**Results for crystals of space group P2/m: Debye temperature, minimum optical phonon frequency, Poisson's ratio and shear modulus**

The table lists the calculated Debye temperature, minimum optical phonon frequency, Poisson's ratio and shear modulus of 8 crystals of space group P2/m. All values were obtained with PET-OMAD-S in UPET.

| crystal | elastic Debye temperature (K) | min. optical phonon at Γ (cm⁻¹) | Poisson's ratio | shear modulus (GPa) |
|---|---|---|---|---|
| SrHf5 | 164.51 | 41 | 0.3400 | 23 |
| Au3PtSn4 | 184.65 | 41 | 0.3652 | 28 |
| Nb3Ag | 276.52 | 70 | 0.3712 | 42 |
| BaNaSi4 | 368.10 | 92 | 0.2244 | 33 |
| NbMo3 | 377.78 | 175 | 0.3459 | 80 |
| ZrHf2TiN4 | 557.18 | 122 | 0.2436 | 147 |
| Y6ScGaN8 | 572.08 | -61 | 0.2516 | 100 |
| NbW3Si8 | 574.09 | 136 | 0.1947 | 154 |

The shear moduli and Debye temperatures in the table are broadly correlated: crystals with a higher shear modulus mostly show a higher Debye temperature. Counter to this tendency, the Debye temperature of Nb3Ag (276.52 K) is lower than that of BaNaSi4 (368.10 K), even though the shear modulus of Nb3Ag is higher (42 GPa vs 33 GPa). The highest shear modulus in the table is found for NbW3Si8, at 154 GPa, and the lowest for SrHf5, at 23 GPa.

The phonon frequencies are tabulated with imaginary modes given as negative numbers. If one of these occurs, the structure is not stable in this form.